## Crystals of space group P6_3/mmc that contain selenium and their bulk modulus, Young's modulus and lattice parameter a

The following table gives the bulk modulus, Young's modulus and lattice parameter a for 8 crystals of space group P6_3/mmc that contain selenium. Every entry is the result of an LDA calculation performed with SIESTA.

```
crystal  bulk modulus (GPa)  Young's modulus (GPa)  a (Å)
ScInSe3                66.1                     35  4.277
RuSe2                  64.1                     51  3.378
WSe2                   63.7                    116  3.267
CdSe                   62.3                     41  4.573
NaAuSe                 48.9                     39  4.417
HfSe2                  46.4                     47  3.606
ZrSe2                  45.7                     40  3.648
InSe                   34.4                     43  3.997
```

There is a tendency, though not a strict one, for the Young's modulus to decrease as the lattice parameter a increases. Consider CdSe and ScInSe3. The lattice parameter a is 4.573 Å for CdSe and 4.277 Å for ScInSe3, so CdSe has the larger lattice parameter a. Its Young's modulus, however, is higher: 41 GPa, as against 35 GPa. The lattice parameter a ranges from 3.267 Å for WSe2 to 4.573 Å for CdSe.